This table gives calculated formation energy, Young's modulus and transverse speed of sound of 13 crystals of space group Pm. The calculations were done with PBE in VASP 6.6.1.

| crystal | formation energy (eV/atom) | Young's modulus (GPa) | transverse speed of sound (km/s) |
|---|---|---|---|
| Al2GaSb2As | −0.230 | 79 | 2.692 |
| Al4As3P | −0.248 | 93 | 3.412 |
| AlIn3As3P | −0.296 | 76 | 2.493 |
| Al4AsP3 | −0.306 | 103 | 3.993 |
| Al2Ga2SbAs3 | −0.328 | 91 | 2.869 |
| CsK3Ag2Bi2 | −0.331 | 16 | 1.141 |
| Cs3KAg2As2 | −0.368 | 15 | 1.130 |
| Cd4TeSeS2 | −0.554 | 42 | 1.738 |
| Al3BP2N2 | −0.667 | 183 | 5.029 |
| Zn3CdSe2S2 | −0.680 | 65 | 2.285 |
| MgZnCdHgSe4 | −0.683 | 46 | 1.784 |
| GaAl3N4 | −1.171 | 290 | 5.447 |
| La2YScO6 | −3.455 | 82 | 2.525 |

GaAl3N4 and Cs3KAg2As2 mark the two ends of the range in transverse speed of sound, with 5.447 km/s and 1.130 km/s. Most crystals with a higher Young's modulus also have a higher transverse speed of sound, with some exceptions. Compare La2YScO6 and Al2GaSb2As. With 82 GPa, the Young's modulus of La2YScO6 is higher than the 79 GPa of Al2GaSb2As, yet its transverse speed of sound, 2.525 km/s, is lower than 2.692 km/s. Crystals that contain aluminium, 7 in number, average 3.705 km/s in transverse speed of sound, compared with 1.767 km/s for the rest.